Calculations with PBEsol in GPAW gave the distance to the site's neighbours and maximum gap near the Fermi level of 8 lead-doped crystals. These values are collected in the table.

| crystal | crystal structure | defect | mean distance to neighbours (Å) | max. gap near the Fermi level (eV) |
|---|---|---|---|---|
| VAlC2 | R3m | Pb-doped, cell of 28 atoms | 2.2205 | 0.81 |
| BaF2 | fluorite | Pb-doped, cell of 24 atoms | 2.5930 | 5.76 |
| Al2AsP | R3m | Pb-doped, −1.2% biaxial strain in the (0001) plane, cell of 28 atoms | 2.6839 | 0.81 |
| AlIn2As3 | Imm2 | Pb-doped, cell of 30 atoms | 2.7446 | 0.23 |
| Al6As5P | P3m1 | Pb-doped, cell of 36 atoms | 2.7466 | 0.77 |
| GaInSeS | – | Pb-doped, sheet, cell of 36 atoms | 2.7478 | 1.07 |
| TlGeF3 | – | Pb-doped, sheet, cell of 20 atoms | 2.9663 | 2.43 |
| CdTe | zinc blende | Pb-doped, cell of 32 atoms | 3.0677 | 0.65 |

The table shows no clear relation between the maximum gap near the Fermi level and the distance to the site's neighbours. Averaged over the 4 crystals that contain aluminium, the distance to the site's neighbours is 2.5989 Å. Averaged over the others, it is 2.8437 Å. For Pb-doped CdTe, the distance to the site's neighbours is 3.0677 Å. No other crystal here reaches that. At the other end stands Pb-doped VAlC2, with 2.2205 Å.